Films that contain hafnium compared by work function and density of states near the Fermi level

This covers 11 films that contain hafnium. The work function and density of states near the Fermi level in the table were all obtained from LDA calculations in SIESTA 5.4.2. The structures themselves come from an earlier relaxation with PBE, not with the method used here.

```
crystal	crystal structure	film	work function (eV)	DOS within 0.2 eV of the Fermi level (states/eV per atom)
Zr2HfN3(001)	I4/mmm	13.7 Å	2.243	0.32
ZrHfN2(11-20)	P-6m2	9.5 Å	3.390	0.50
HfWO4(010)	Cmmm	3.5 Å	4.911	0.54
HfTiSi2(010)	Pmc2_1	5.1 Å	4.083	1.13
Zr2HfCN2(110)	I4mm	6.9 Å	2.886	0.23
ZrHf3N4(11-20)	R-3m	6.4 Å	3.228	0.46
Hf2AlNi2(100)	P4/mbm	10.5 Å	3.514	0.82
HfCoNiSi2(100)	I-4m2	5.6 Å	4.569	0.97
ZrHfWN3(010)	Imm2	4.5 Å	2.858	0.31
HfTi3(110)	P4/mmm	4.2 Å	3.587	1.42
ZrHfN(100)	Pmn2_1	8.2 Å	2.921	0.78
```

Going up in work function, the density of states near the Fermi level mostly goes up as well: a larger work function tends to come with a higher density of states near the Fermi level. HfWO4(010) and HfTi3(110) go against it. The work function of HfWO4(010) is larger than that of HfTi3(110) (4.911 eV and 3.587 eV), but the density of states near the Fermi level of HfWO4(010) is lower: 0.54 states/eV per atom compared with 1.42 states/eV per atom.